## Table of band gap, electron affinity and ionisation energy for films with (110) faces that contain chlorine

This table holds 8 films with (110) faces that contain chlorine. For each one it gives the band gap, electron affinity and ionisation energy, as calculated with HSE06@PBE in GPAW 26.7.0. We did not relax the structures again. They had been relaxed with PBE before.

| crystal | crystal structure | film | band gap (eV) | electron affinity (eV) | ionisation energy (eV) |
|---|---|---|---|---|---|
| NaLiCl2(110) | – | 8 Å, Li at the surface | 5.8 | 2.10 | 7.929 |
| CsKSnCl6(110) | F-43m | 7.4 Å | 4.1 | 4.13 | 8.207 |
| K2BrCl(110) | P4/mmm | 9.8 Å | 5.7 | 1.29 | 7.007 |
| BaSrCl4(110) | – | 10 Å, Sr at the surface | 5.8 | 1.58 | 7.390 |
| BaCaCl4(110) | – | 10 Å, Ca at the surface | 5.7 | 1.90 | 7.549 |
| Cs2PtBr4Cl2(110) | – | 8 Å, Cl at the surface | 2.9 | 4.41 | 7.271 |
| KCl(110) | CsCl type | 16.3 Å | 5.5 | 1.10 | 6.579 |
| KNaCl2(110) | – | 8 Å, K at the surface | 5.6 | 1.03 | 6.611 |

CsKSnCl6(110) has the highest ionisation energy in the table, 8.207 eV. KCl(110) has the lowest, 6.579 eV. In most cases, a crystal with a higher ionisation energy also has a larger electron affinity. This is a tendency, not a law. Cs2PtBr4Cl2(110) and NaLiCl2(110) are a counterexample. With 7.929 eV against 7.271 eV, NaLiCl2(110) has the higher ionisation energy. But its electron affinity is smaller: 2.10 eV, against 4.41 eV for Cs2PtBr4Cl2(110).